The following table summarizes the mean nearest-neighbour distance, effective hole mass and minimum direct gap calculated for 16 crystals that contain tellurium, where every calculation used HSE06 in VASP.

| crystal | structure | mean nearest-neighbour distance (Å) | hole mass (mₑ) | minimum direct gap (eV) |
|---|---|---|---|---|
| Li2Ga2TeO3 | C2 | 1.950 | 1.357 | 3.02 |
| Li2HgSiTe3S | Cm | 2.421 | 0.701 | 1.59 |
| Li2Ga2TeS3 | C2 | 2.367 | 0.612 | 3.53 |
| Li2Ga2TeSe3 | C2 | 2.476 | 0.456 | 2.94 |
| HgPbTe2 | P-4m2 | 2.940 | 0.456 | 1.35 |
| Ga2Au2TeS3 | C2 | 2.366 | 0.447 | 1.62 |
| Ag2HgSiTe3O | Cm | 2.292 | 0.419 | 1.33 |
| MgZn2BeTe4 | P3m1 | 2.598 | 0.356 | 2.59 |
| Sr2CaTe3 | P-3m1 | 3.278 | 0.346 | 3.34 |
| ZnCd3TeSe2S | Amm2 | 2.584 | 0.281 | 0.91 |
| MgHgTe2 | I-42d | 2.807 | 0.268 | 1.57 |
| CdCu2SiTe4 | Ama2 | 2.589 | 0.257 | 1.24 |
| Cu2HgSiTe3S | Cm | 2.413 | 0.253 | 0.98 |
| In2Ag2TeSe3 | C2 | 2.649 | 0.241 | 0.96 |
| Au2HgSiTe3S | Cm | 2.449 | 0.213 | 0.84 |
| CdAg2SnTe4 | I-42m | 2.794 | 0.173 | 0.61 |

Of all entries, Li2Ga2TeO3 shows the largest effective hole mass, 1.357 mₑ, and CdAg2SnTe4 the smallest, 0.173 mₑ. Across the table, the minimum direct gap generally follows the effective hole mass: where the effective hole mass is larger, the minimum direct gap is usually larger too. Not all pairs follow the trend. For Li2HgSiTe3S, the effective hole mass is larger than for Sr2CaTe3 (0.701 mₑ against 0.346 mₑ), while the minimum direct gap of Li2HgSiTe3S (1.59 eV) is smaller than that of Sr2CaTe3 (3.34 eV). An additional exception appears for HgPbTe2 and MgZn2BeTe4, where the larger effective hole mass belongs to HgPbTe2 (0.456 mₑ, as opposed to 0.356 mₑ) even though the minimum direct gap of HgPbTe2 is smaller (1.35 eV compared with 2.59 eV). The 4 crystals that contain lithium have a mean effective hole mass of 0.781 mₑ, while the remaining ones average 0.309 mₑ.